We calculated the mean nearest-neighbour distance and density of states near the Fermi level of 9 films with (11-20) faces at the PBEsol level with the unnamed code. The values are listed in the table below.

| crystal | crystal structure | film | mean nearest-neighbour distance (Å) | DOS within 0.2 eV of the Fermi level (states/eV per atom) |
|---|---|---|---|---|
| SrLa(11-20) | WC type | 3.9 Å | 3.73 | 2.36 |
| LaLu(11-20) | – | 11 Å, La at the surface | 3.40 | 1.71 |
| Fe2Si(11-20) | P-3m1 | 7.8 Å | 2.35 | 0.96 |
| Re3N(11-20) | P-6m2 | 8.4 Å | 2.19 | 0.66 |
| Ti2CS(11-20) | P6_3/mmc | 6.3 Å | 2.14 | 0.53 |
| TiNbCN(11-20) | R3m | 4.6 Å | 2.08 | 0.47 |
| MoN(11-20) | P6_3/mmc | 5.7 Å | 2.07 | 0.57 |
| Ti4C3N(11-20) | R-3m | 7.6 Å | 2.06 | 0.34 |
| TiB2(11-20) | P6/mmm | 10.6 Å | 1.93 | 0.45 |

The mean nearest-neighbour distance and the density of states near the Fermi level are positively correlated in this set, in that a larger mean nearest-neighbour distance usually goes together with a higher density of states near the Fermi level. The trend does not hold for Ti2CS(11-20) and MoN(11-20). The mean nearest-neighbour distance is larger for Ti2CS(11-20) (2.14 Å) than for MoN(11-20) (2.07 Å), but the density of states near the Fermi level of Ti2CS(11-20), 0.53 states/eV per atom, is lower than the 0.57 states/eV per atom of MoN(11-20).